We report transverse speed of sound, Poisson's ratio and minimum optical phonon frequency of 12 crystals that contain germanium, all computed with MACE-MPA-0 using MACE.

```
crystal              transverse speed of sound (km/s)  Poisson's ratio  min. optical phonon at Γ (cm⁻¹)
Ta4Co7Ge6 (Im-3m)                               2.978            0.283                           -31.44
GaFe6Ge2 (P-62m)                                2.138            0.389                            31.78
Pt3SiGe (Cmcm)                                  1.969            0.362                            34.61
NiPt2Ge2 (Amm2)                                 1.968            0.355                            48.76
Pd3Pt3Si2Ge (P-6)                               1.892            0.386                            52.49
HfSiGeN4 (Pm)                                   2.214            0.404                            56.58
Ta2Mo2Si5Ge3 (Amm2)                             3.980            0.215                            92.43
FeGe2 (P4/mmm)                                  2.878            0.300                           111.47
Co3PdSi3Ge (Pm)                                 3.203            0.306                           115.13
HfGe2SnO8 (I-4)                                 3.110            0.338                           118.43
TaMo2Si5Ge (Cm)                                 4.441            0.220                           144.39
MgGeN2 (R3m)                                    3.933            0.278                           146.99
```

A higher transverse speed of sound tends to go with a higher minimum optical phonon frequency. The trend does not hold for Ta4Co7Ge6 and Pd3Pt3Si2Ge: with a higher transverse speed of sound (2.978 km/s against 1.892 km/s), Ta4Co7Ge6 has a lower minimum optical phonon frequency (-31.44 cm⁻¹ against 52.49 cm⁻¹). Ta2Mo2Si5Ge3 likewise departs from the trend relative to HfGe2SnO8, combining a higher transverse speed of sound (3.980 km/s vs. 3.110 km/s) with a lower minimum optical phonon frequency (92.43 cm⁻¹ vs. 118.43 cm⁻¹). The minimum optical phonon frequency ranges from -31.44 cm⁻¹ for Ta4Co7Ge6 to 146.99 cm⁻¹ for MgGeN2. Phonon frequencies listed as negative are imaginary, so the structure in this form is not dynamically stable. Whether every one of these crystals can be made is not shown by these calculations. Some exist only on paper.